Computed values for films that contain germanium: surface energy, work function and density of states near the Fermi level

This table gives 12 films that contain germanium and their surface energy, work function and density of states near the Fermi level. All values come from PBE calculations run in VASP.

```json
[
  {"crystal": "VW2Si4Ge2(010)", "crystal structure": "Fmmm", "film": "8.0 Å", "surface energy (J/m²)": 1.885, "work function (eV)": 4.29, "DOS within 0.2 eV of the Fermi level (states/eV per atom)": 0.7},
  {"crystal": "Si4Ge2SnC3(11-20)", "crystal structure": "R3m", "film": "5.3 Å", "surface energy (J/m²)": 0.758, "work function (eV)": 4.47, "DOS within 0.2 eV of the Fermi level (states/eV per atom)": 0.2},
  {"crystal": "Pd2SiGe(001)", "crystal structure": "P2_1/m", "film": "6.3 Å", "surface energy (J/m²)": 1.092, "work function (eV)": 4.33, "DOS within 0.2 eV of the Fermi level (states/eV per atom)": 0.6},
  {"crystal": "Si2GeC(11-20)", "crystal structure": "R3m", "film": "6.8 Å", "surface energy (J/m²)": 0.546, "work function (eV)": 4.47, "DOS within 0.2 eV of the Fermi level (states/eV per atom)": 0.3},
  {"crystal": "CrMoSiGe(001)", "crystal structure": "P2_1", "film": "9.7 Å", "surface energy (J/m²)": 2.216, "work function (eV)": 4.21, "DOS within 0.2 eV of the Fermi level (states/eV per atom)": 0.7},
  {"crystal": "MoGe2(110)", "crystal structure": "I4/mmm", "film": "4.7 Å", "surface energy (J/m²)": 1.582, "work function (eV)": 4.42, "DOS within 0.2 eV of the Fermi level (states/eV per atom)": 1.0},
  {"crystal": "YPdGe(110)", "crystal structure": "half-Heusler", "film": "4.5 Å", "surface energy (J/m²)": 1.032, "work function (eV)": 3.15, "DOS within 0.2 eV of the Fermi level (states/eV per atom)": 0.9},
  {"crystal": "Ti3CoPd2Ge3(010)", "crystal structure": "Amm2", "film": "22.9 Å", "surface energy (J/m²)": 1.874, "work function (eV)": 3.90, "DOS within 0.2 eV of the Fermi level (states/eV per atom)": 0.8},
  {"crystal": "Si2Ge3Sn2C(010)", "crystal structure": "Cm", "film": "9.7 Å", "surface energy (J/m²)": 0.367, "work function (eV)": 4.43, "DOS within 0.2 eV of the Fermi level (states/eV per atom)": 0.3},
  {"crystal": "Ni2Ge3(10-10)", "crystal structure": "P-3m1", "film": "10.5 Å", "surface energy (J/m²)": 0.946, "work function (eV)": 4.51, "DOS within 0.2 eV of the Fermi level (states/eV per atom)": 0.5},
  {"crystal": "HfVGe(001)", "crystal structure": "I4/mmm", "film": "21.6 Å", "surface energy (J/m²)": 1.883, "work function (eV)": 3.13, "DOS within 0.2 eV of the Fermi level (states/eV per atom)": 0.6},
  {"crystal": "NiPdSiGe(100)", "crystal structure": "Pmn2_1", "film": "6.8 Å", "surface energy (J/m²)": 1.289, "work function (eV)": 4.47, "DOS within 0.2 eV of the Fermi level (states/eV per atom)": 0.4}
]
```

Crystals with a higher density of states near the Fermi level mostly have a smaller work function. Compare MoGe2(110) and HfVGe(001). The density of states near the Fermi level is 1.0 states/eV per atom for MoGe2(110) and 0.6 states/eV per atom for HfVGe(001). The work function is 4.42 eV for MoGe2(110) and 3.13 eV for HfVGe(001). So MoGe2(110) has the higher density of states near the Fermi level but the larger work function. The 7 crystals that contain silicon have a mean work function of 4.38 eV. The others have a mean of 3.82 eV. The work function of Ni2Ge3(10-10) is 4.51 eV. This is the largest value in the table. The work function of HfVGe(001) is the smallest, at 3.13 eV.